## Crystals of space group Pm-3m that contain phosphorus: lattice parameter a and density

For 9 crystals of space group Pm-3m that contain phosphorus, the lattice parameter a and density were calculated with r2SCAN using VASP, and the results are collected below. Keep in mind that the mean atomic mass comes straight from the formula, not from the calculations.

| crystal | a (Å) | mean atomic mass (u) | density (g/cm³) |
|---|---|---|---|
| Al4As3P | 5.206 | 45.46 | 4.28 |
| Y3ScP4 | 5.603 | 54.45 | 4.11 |
| Al4PN3 | 4.356 | 22.62 | 3.63 |
| Al4AsP3 | 5.099 | 34.47 | 3.45 |
| Al4P3N | 4.848 | 26.86 | 3.13 |
| Mg3PN | 4.145 | 23.58 | 2.75 |
| Ca3PN | 4.711 | 33.04 | 2.62 |
| SrP6 | 5.820 | 39.07 | 2.30 |
| CaP6 | 5.767 | 32.27 | 1.96 |

Of all the crystals listed, SrP6 comes out with the largest lattice parameter a (5.820 Å), while Mg3PN has the smallest (4.145 Å). A larger lattice parameter a tends to come with a higher mean atomic mass in this table. It does not hold for SrP6 and Y3ScP4. Here the crystal with the larger lattice parameter a, SrP6 (5.820 Å against 5.603 Å), is also the one whose mean atomic mass is lower (39.07 u against 54.45 u). Splitting the table helps here: 4 crystals contain nitrogen, with a mean lattice parameter a of 4.515 Å, against 5.499 Å for the others.